The table lists the electron affinity and ionisation energy of 13 sheets that contain indium. All values were calculated with PBE+D3(BJ) in Quantum ESPRESSO.

<table>
<tr><th>crystal</th><th>form</th><th>electron affinity (eV)</th><th>ionisation energy (eV)</th></tr>
<tr><td>In8Se5S3</td><td>single layer</td><td>4.4</td><td>6.10</td></tr>
<tr><td>InAgCl4</td><td>single layer</td><td>4.5</td><td>6.56</td></tr>
<tr><td>In4Te2SeS</td><td>single layer</td><td>4.2</td><td>5.67</td></tr>
<tr><td>GaInS2</td><td>2 layers</td><td>4.4</td><td>5.91</td></tr>
<tr><td>InS</td><td>4 layers</td><td>4.8</td><td>5.87</td></tr>
<tr><td>LiInI2Br2</td><td>single layer</td><td>5.0</td><td>6.68</td></tr>
<tr><td>InSb2S4Cl</td><td>single layer</td><td>4.4</td><td>6.05</td></tr>
<tr><td>InTe</td><td>single layer</td><td>3.8</td><td>5.46</td></tr>
<tr><td>GaInSeS</td><td>single layer</td><td>4.5</td><td>5.80</td></tr>
<tr><td>In2NCl</td><td>single layer</td><td>4.6</td><td>5.57</td></tr>
<tr><td>In2S3</td><td>single layer</td><td>5.8</td><td>6.87</td></tr>
<tr><td>In2Cd2O5</td><td>single layer</td><td>6.8</td><td>7.70</td></tr>
<tr><td>InCuTe2</td><td>3 layers</td><td>4.1</td><td>4.32</td></tr>
</table>

Electron affinity and ionisation energy mostly rise together. A larger electron affinity usually comes with a higher ionisation energy. An exception is In2NCl. Its electron affinity of 4.6 eV is larger than the 4.4 eV of In8Se5S3. Its ionisation energy of 5.57 eV is lower than the 6.10 eV of In8Se5S3. The mean electron affinity is 4.0 eV among the 3 crystals that contain tellurium and 4.9 eV among the remaining ones. The electron affinity is largest for In2Cd2O5, at 6.8 eV, and smallest for InTe, at 3.8 eV.